**Elastic constant C12, elastic constant C11, longitudinal speed of sound and Young's modulus across crystals that contain gallium**

The following table collects calculated values of the elastic constant C12, elastic constant C11, longitudinal speed of sound and Young's modulus for 19 crystals that contain gallium. Each value was obtained with MACE-MPA-0, as implemented in MACE.

| crystal | structure | C12 (GPa) | C11 (GPa) | longitudinal speed of sound (km/s) | Young's modulus (GPa) |
|---|---|---|---|---|---|
| GaAu5P | P4/mmm | 83 | 106.7 | 2.686 | 20.66 |
| GaAuTeSe | P4/mmm | 64 | 100.9 | 3.455 | 69.10 |
| GaCuTeSe | P4/mmm | 57 | 97.8 | 3.702 | 69.38 |
| Ga2InBSb4 | P3m1 | 36 | 78.7 | 3.864 | 59.72 |
| GaCd2Ni3 | P4/mmm | 95 | 140.1 | 4.294 | 107.25 |
| Al2Ga4SbAs5 | P3m1 | 49 | 106.8 | 4.753 | 78.90 |
| Ga3AsPN | P3m1 | 57 | 120.2 | 5.063 | 89.73 |
| BaHfGa2O6 | P4/mmm | 152 | 256.2 | 5.819 | 194.88 |
| AlGaAg2O4 | P-3m1 | 87 | 241.5 | 5.948 | 162.57 |
| Al2GaInS6 | P-3m1 | 86 | 126.4 | 6.045 | 85.21 |
| Zn4Ga2O7 | P6_3/mmc | 139 | 206.6 | 6.095 | 123.92 |
| AlGa2P3 | P3m1 | 59 | 149.6 | 6.391 | 107.70 |
| LaAlGa2O6 | R3 | 141 | 294.6 | 6.495 | 170.55 |
| Ga4InN5 | I-4 | 87 | 238.9 | 6.499 | 216.64 |
| AlGaBP3 | P3m1 | 70 | 139.7 | 6.745 | 100.17 |
| La2TiGaO6 | P4/mmm | 133 | 317.8 | 6.783 | 223.92 |
| AlGaInN3 | P3m1 | 98 | 292.0 | 6.897 | 206.42 |
| ScGaO3 | R3c | 150 | 303.6 | 7.383 | 196.33 |
| ScAlGaN3 | P3m1 | 150 | 428.3 | 8.575 | 290.86 |

The longitudinal speed of sound ranges from 2.686 km/s for GaAu5P to 8.575 km/s for ScAlGaN3. Where the Young's modulus is higher, the longitudinal speed of sound is mostly higher too. The tendency does not hold for BaHfGa2O6 and AlGaBP3. Of the two, BaHfGa2O6 has the higher Young's modulus, at 194.88 GPa compared with 100.17 GPa. Its longitudinal speed of sound, however, is lower: 5.819 km/s compared with 6.745 km/s.

Calculations of this kind do not show whether all of these crystals can be made. Some of them exist only on paper.